**Surface energy and mean nearest-neighbour distance across films with (100) faces**

Below are the surface energy and mean nearest-neighbour distance of 10 films with (100) faces, each calculated with PET-MAD-S 1.6 using UPET 0.3.1.

| crystal | crystal structure | film | surface energy (J/m²) | mean nearest-neighbour distance (Å) |
|---|---|---|---|---|
| Ag3Sn(100) | Pmmn | 9.8 Å | 0.7 | 2.93 |
| ZrTi(100) | Pmmn | 10.7 Å | 1.8 | 2.91 |
| Ag(100) | C2/m | 8.8 Å | 1.1 | 2.83 |
| Y2AlGe2Sn(100) | C2/m | 20.8 Å | 1.3 | 2.83 |
| As2Te3(100) | C2/m | 7.0 Å | 0.1 | 2.68 |
| Ti2Mo3(100) | C2/m | 12.7 Å | 2.6 | 2.61 |
| RhIr3(100) | I4/mmm | 3.8 Å | 2.9 | 2.59 |
| Ga3SbAs2(100) | Imm2 | 8.2 Å | 0.6 | 2.48 |
| Sc2InN3(100) | C2/m | 9.5 Å | 2.4 | 2.17 |
| Ga2O3(100) | C2/m | 17.9 Å | 0.7 | 1.86 |

I find no clear link between the mean nearest-neighbour distance and the surface energy for these crystals. The largest mean nearest-neighbour distance in the table belongs to Ag3Sn(100), at 2.93 Å, and the smallest to Ga2O3(100), at 1.86 Å.